**Data set of films with (001) faces with work function and surface energy**

Each row holds one of 7 films with (001) faces, together with its work function and surface energy. The values come from PBE calculations run in Quantum ESPRESSO.

| crystal | crystal structure | film | work function (eV) | surface energy (J/m²) |
|---|---|---|---|---|
| Al2Cu3(001) | C2/m | 4.3 Å | 4.427 | 1.4 |
| Zr2TiC3(001) | Immm | 4.9 Å | 3.318 | 3.2 |
| YNi(001) | Pnma | 5.5 Å | 2.980 | 1.2 |
| VB(001) | Cmcm | 5.9 Å | 3.983 | 3.9 |
| MnNi2Ge2(001) | Cmcm | 5.0 Å | 4.891 | 0.9 |
| LiAg(001) | I4_1/amd | 6.0 Å | 3.280 | 0.7 |
| TiSiGe(001) | C2/c | 4.4 Å | 3.861 | 1.5 |

No clear connection between surface energy and work function can be seen in these data. At the top end of the work function range stands MnNi2Ge2(001) with 4.891 eV. The bottom end is YNi(001) with 2.980 eV.